Elk 10.4.9 calculations with PBE supplied the band gaps of the 10 crystals with the zinc-blende structure tabulated below. The geometries used here come from an earlier relaxation with PBEsol. Being fixed by the formula, the mean atomic mass is listed for reference and was not calculated.

```
crystal  band gap (eV)  mean atomic mass (u)
ZrSi              0.00                 59.65
VN                0.00                 32.47
GeC               1.64                 42.32
NiO               0.00                 37.35
GaSi              0.00                 48.90
CoN               0.00                 36.47
HfC               0.27                 95.25
TiGe              0.18                 60.25
CuBr              0.55                 71.72
MgO               3.62                 20.15
```

The mean atomic mass gives little guide to the band gap here.